Below, 7 crystals that contain oxygen are listed together with their transverse speed of sound, shear modulus and volume per atom. All values were obtained from calculations with PBEsol in VASP.

```
crystal	structure	transverse speed of sound (km/s)	shear modulus (GPa)	volume per atom (Å³)
Cs2IBrO6	Cm	1.6	12.7	19.6
Zn2GaIn3O8	R-3m	3.1	63.8	12.2
LiTa2AgO6	R32	2.9	72.5	11.4
Ca4P2O	I4/mmm	4.2	46.7	21.2
RuO2	Pa-3	4.5	162.2	9.3
CdSiO3	R-3c	4.3	123.0	9.2
CaTa2O6	P-31m	2.8	52.6	13.2
```

The volume per atom ranges from 9.2 Å³ for CdSiO3 to 21.2 Å³ for Ca4P2O. In most cases, the volume per atom is smaller where the shear modulus is higher. One departure is seen for Ca4P2O, whose shear modulus of 46.7 GPa is higher than the 12.7 GPa of Cs2IBrO6, while its volume per atom of 21.2 Å³ is larger than the 19.6 Å³ of Cs2IBrO6.